We calculated the band gap and mean nearest-neighbour distance for 15 crystals of space group P-4m2 that contain oxygen, using LDA in CP2K, and collected the results in the table that follows. We didn't calculate the mean atomic mass. You can read it off the chemical formula.

| crystal | band gap (eV) | mean atomic mass (u) | mean nearest-neighbour distance (Å) |
|---|---|---|---|
| Pb2SO | 0.00 | 116 | 2.571 |
| Zn2SeO | 0.00 | 56 | 2.113 |
| ZnCdO2 | 0.00 | 52 | 2.015 |
| ZrSO | 1.24 | 46 | 2.187 |
| Zn2SO | 0.46 | 45 | 2.072 |
| ZnCuO2 | 0.00 | 40 | 1.940 |
| CaZnO2 | 1.13 | 34 | 2.045 |
| ZrTiO4 | 2.34 | 34 | 1.975 |
| Ca2SO | 2.19 | 32 | 2.603 |
| Si2GeSnO8 | 3.66 | 31 | 1.630 |
| MgZnO2 | 1.83 | 30 | 1.962 |
| ZrTi3O8 | 2.00 | 30 | 1.945 |
| TiSi2SnO8 | 3.85 | 29 | 1.642 |
| Si2SnCO8 | 3.47 | 26 | 1.520 |
| Ti3SiO8 | 3.37 | 25 | 1.713 |

Ca2SO comes out with the largest mean nearest-neighbour distance in the table, 2.603 Å, while Si2SnCO8 has the smallest, 1.520 Å. Looking across the table, a larger mean nearest-neighbour distance tends to come with a higher mean atomic mass. The tendency does not hold for every pair. Ca2SO has the larger mean nearest-neighbour distance (2.603 Å against 2.015 Å for ZnCdO2), yet its mean atomic mass of 32 u is lower than that of ZnCdO2, at 52 u.